Table of electron affinity, minimum direct gap and ionisation energy for films with (001) faces

The table lists the electron affinity, minimum direct gap and ionisation energy of 8 films with (001) faces, calculated with RPBE in GPAW 26.7.0. The crystal structures were relaxed beforehand with a different method, PBEsol.

| crystal | crystal structure | film | electron affinity (eV) | minimum direct gap (eV) | ionisation energy (eV) |
|---|---|---|---|---|---|
| GeSnO4(001) | P2_1/c | 7.4 Å | 6.18 | 0.91 | 7.1 |
| GaN(001) | – | 8 Å, Ga at the surface | 4.03 | 1.91 | 4.5 |
| Na2S(001) | Pnma | 12.5 Å | 1.83 | 1.97 | 3.8 |
| Li2PtF6(001) | P4_2/mnm | 18.3 Å | 4.34 | 2.47 | 6.8 |
| GaAlN2(001) | – | 8 Å, Al at the surface | 2.41 | 2.60 | 4.8 |
| HfO2(001) | rutile | 8.0 Å | 1.87 | 3.19 | 5.0 |
| ZrO2(001) | P4_2/mnm | 9.7 Å | 2.00 | 3.88 | 5.9 |
| LiI(001) | rock salt | 8.9 Å | 1.29 | 4.64 | 5.8 |

As a rule, the electron affinity is smaller for the crystals whose minimum direct gap is larger. GaAlN2(001) departs from the tendency relative to Na2S(001): a larger minimum direct gap (2.60 eV against 1.97 eV) with a larger electron affinity (2.41 eV against 1.83 eV). LiI(001) has the largest minimum direct gap in the table, 4.64 eV, and GeSnO4(001) the smallest, 0.91 eV.